Computed electron affinity and minimum direct gap for films with (001) faces that contain iodine

We calculated the electron affinity and minimum direct gap of 11 films with (001) faces that contain iodine with PBE, using VASP 6.6.1. The results are given in the table.

| crystal | crystal structure | film | electron affinity (eV) | minimum direct gap (eV) |
|---|---|---|---|---|
| Cs2KI3(001) | – | 11 Å, Cs at the surface | 1.153 | 3.8 |
| Rb2KI3(001) | – | 11 Å, Rb at the surface | 1.574 | 3.9 |
| KI(001) | rock salt | 18.0 Å | 1.834 | 3.9 |
| Li2HIO(001) | Pnma | 9.9 Å | 2.019 | 3.7 |
| BaI2(001) | Pnma | 16.3 Å | 2.299 | 3.7 |
| TlI(001) | rock salt | 3.6 Å | 2.599 | 2.7 |
| KNa2I3(001) | – | 11 Å, Na at the surface | 2.769 | 3.4 |
| SrI2(001) | Pnma | 12.8 Å | 3.476 | 3.4 |
| Hg2As3I(001) | C2/c | 4.2 Å | 3.791 | 1.4 |
| Zn2As3I(001) | C2/c | 3.9 Å | 3.854 | 1.4 |
| CsI3(001) | Pnma | 15.7 Å | 4.109 | 2.0 |

Averaged over the 4 crystals that contain potassium, the minimum direct gap is 3.8 eV. The other crystals average 2.6 eV. In general, a larger minimum direct gap goes with a smaller electron affinity, with some exceptions. The tendency does not hold for KI(001) and Cs2KI3(001). Although the minimum direct gap of KI(001) is larger (3.9 eV against 3.8 eV), its electron affinity is larger (1.834 eV against 1.153 eV).